## Lattice parameter a and density, computed for crystals of space group P4/m that contain oxygen

The following table gives lattice parameter a and density for 11 crystals of space group P4/m that contain oxygen, as calculated by VASP at the PBEsol level. Mean atomic masses are obtained from the formulas and are independent of the calculations.

```
crystal        mean atomic mass (u)   a (Å)  density (g/cm³)
HfCd2SnO6                      61.8  5.5749            8.223
Sr2HfSnO6                      56.8  5.6917            7.052
Sr2NbWO6                       54.8  5.6434            7.151
Sr4Zr3HfO12                    49.7  5.7348            6.042
Sr2NbSnO6                      48.3  5.7197            5.951
Sr2ZrSnO6                      48.1  5.7095            5.896
Sr4Zr2HfTiO12                  47.6  5.6698            5.992
Li2BiSbO6                      44.1  5.4761            6.065
Sr2TiSnO6                      43.8  5.5838            5.787
Na8PtIrO8                      38.8  7.1174            4.894
Li2VBiO6                       37.0  5.3188            5.493
```

Of all entries, Na8PtIrO8 has the largest lattice parameter a, at 7.1174 Å, and Li2VBiO6 the smallest, at 5.3188 Å. The values of density give no clear indication of lattice parameter a here. Lattice parameter a neither rises nor falls consistently down the group in the series Sr2TiSnO6 5.5838 Å, Sr2ZrSnO6 5.7095 Å, Sr2HfSnO6 5.6917 Å.